Here I report calculated volume per atom and elastic constant C44 for 10 crystals of space group P-62m. All values come from PBEsol calculations carried out in VASP 6.6.1.

```json
[
  {"crystal": "Mg4AsBr3Cl2", "volume per atom (Å³)": 26.32, "C44 (GPa)": 15.79},
  {"crystal": "SrSb", "volume per atom (Å³)": 35.98, "C44 (GPa)": 23.82},
  {"crystal": "SrAs", "volume per atom (Å³)": 29.95, "C44 (GPa)": 29.89},
  {"crystal": "SrP", "volume per atom (Å³)": 27.52, "C44 (GPa)": 32.57},
  {"crystal": "Sc6GaTe2", "volume per atom (Å³)": 21.70, "C44 (GPa)": 58.16},
  {"crystal": "CaCuP", "volume per atom (Å³)": 16.84, "C44 (GPa)": 60.93},
  {"crystal": "ScPdSi", "volume per atom (Å³)": 16.01, "C44 (GPa)": 88.91},
  {"crystal": "Zr3Al3NiCu2", "volume per atom (Å³)": 15.99, "C44 (GPa)": 109.51},
  {"crystal": "ZrPdSi", "volume per atom (Å³)": 16.14, "C44 (GPa)": 114.08},
  {"crystal": "NbWSi", "volume per atom (Å³)": 15.18, "C44 (GPa)": 151.68}
]
```

I observe a tendency for the volume per atom to decrease as the elastic constant C44 increases, with some exceptions. An exception: SrAs has a higher elastic constant C44 than Mg4AsBr3Cl2 (29.89 GPa against 15.79 GPa), yet its volume per atom of 29.95 Å³ is larger than the 26.32 Å³ of Mg4AsBr3Cl2.